### Densities of states near the Fermi level in a set of crystals that contain tellurium

The table below gives the densities of states near the Fermi level of 7 crystals that contain tellurium, calculated with rev-vdW-DF2 in VASP. The structures used here come from an earlier relaxation with rVV10. The mean atomic mass in the table follows from the chemical formula alone.

```
crystal    structure  mean atomic mass (u)  DOS within 0.2 eV of the Fermi level (states/eV per atom)
Hf3Te5Se          R3                   139                                                      0.214
Sc2GeTe4         R3m                    96                                                      0.218
Ga2GeTe4         R3m                   103                                                      0.298
TiMoTe4        P-6m2                   109                                                      0.324
MgTiSnTe4        R3m                   100                                                      0.519
Ti3Te5Se          R3                    96                                                      0.530
Sn3Te5Se          R3                   119                                                      0.579
```

The mean atomic mass does not follow the density of states near the Fermi level in any clear way across this set. The mean density of states near the Fermi level is 0.458 states/eV per atom among the 3 crystals that contain titanium and 0.327 states/eV per atom among those that do not.